For 12 films with (001) faces, we calculated the surface energy and mean nearest-neighbour distance with MACE-MPA-0 as implemented in MACE 0.3.16.

| crystal | crystal structure | film | surface energy (J/m²) | mean nearest-neighbour distance (Å) |
|---|---|---|---|---|
| TiSi(001) | Pnma | 10.0 Å | 2.36 | 2.4556 |
| HfPtSi(001) | Pnma | 15.0 Å | 2.09 | 2.5556 |
| HfC(001) | rock salt | 14.0 Å | 2.01 | 2.2922 |
| SiO2(001) | P4_12_12 | 5.3 Å | 1.90 | 1.5812 |
| Ta3N5(001) | Cmcm | 15.4 Å | 1.73 | 1.9764 |
| NiRuSi2(001) | P2_1 | 4.6 Å | 1.60 | 2.3897 |
| In2O3(001) | C2/m | 6.6 Å | 0.72 | 2.1865 |
| Sr2AgO4(001) | I4/mmm | 6.2 Å | 0.62 | 2.2465 |
| YBi(001) | rock salt | 6.3 Å | 0.48 | 3.2117 |
| CsI3(001) | Pnma | 5.2 Å | 0.06 | 3.1567 |
| S(001) | Pm-3m | 5.1 Å | -0.05 | 2.5863 |
| CO2(001) | P4_12_12 | 16.9 Å | -0.42 | 1.3509 |

No consistent trend connects the surface energy with the mean nearest-neighbour distance in this table. Of all crystals listed, YBi(001) has the largest mean nearest-neighbour distance (3.2117 Å), while CO2(001) has the smallest mean nearest-neighbour distance (1.3509 Å).